# Calculated Debye temperature, Young's modulus and longitudinal speed of sound for crystals that contain yttrium

We calculated Debye temperature, Young's modulus and longitudinal speed of sound for 18 crystals that contain yttrium with SevenNet-l3i5, using SevenNet 0.13.0, and put the results in the table below.

| crystal | structure | elastic Debye temperature (K) | Young's modulus (GPa) | longitudinal speed of sound (km/s) |
|---|---|---|---|---|
| Rb2LuYMg8Sb8 | C2/m | 212 | 45.11 | 3.704 |
| LaYAl6 | P-6m2 | 258 | 47.60 | 4.874 |
| Y4InCu3 | Im-3m | 239 | 66.17 | 4.097 |
| ErYCu2 | Heusler | 219 | 66.88 | 3.684 |
| La5YO9 | P3m1 | 279 | 77.65 | 4.889 |
| Y3GaN4 | P-43m | 349 | 94.45 | 5.831 |
| Y3TiO6 | R3 | 415 | 118.50 | 6.299 |
| YGa3Cu4O8 | C2/m | 409 | 122.99 | 5.912 |
| YGa2InO6 | Cm | 429 | 134.22 | 5.587 |
| YGaO3 | R3c | 475 | 159.33 | 6.034 |
| YNiRh4 | Cmmm | 339 | 167.33 | 5.327 |
| LaYBe2O5 | Cc | 528 | 175.22 | 6.472 |
| Y3TaO7 | Cmmm | 511 | 213.15 | 6.633 |
| YSc2In2N5 | P-1 | 534 | 224.88 | 6.816 |
| Y2ZrHfO7 | Imma | 522 | 225.05 | 6.723 |
| Y6ScAlN8 | C2/m | 575 | 236.29 | 7.277 |
| YSc2InN4 | I4/mmm | 592 | 250.18 | 7.377 |
| YSc2InN4 | I-4m2 | 598 | 254.44 | 7.375 |

The range of Young's modulus runs from 45.11 GPa for Rb2LuYMg8Sb8 up to 254.44 GPa for YSc2InN4 (I-4m2). Roughly speaking, crystals with a higher Young's modulus tend to have a higher Debye temperature too. It doesn't hold for YNiRh4 compared with Y3TiO6. Its Young's modulus is higher (167.33 GPa against 118.50 GPa), yet its Debye temperature, at 339 K, is lower than that of Y3TiO6, at 415 K. If you split off the 4 crystals that contain scandium, their average Young's modulus is 241.45 GPa, compared with 122.40 GPa for the others.

Calculations like these don't tell us whether all of these crystals can actually be made. Some of them exist only on paper.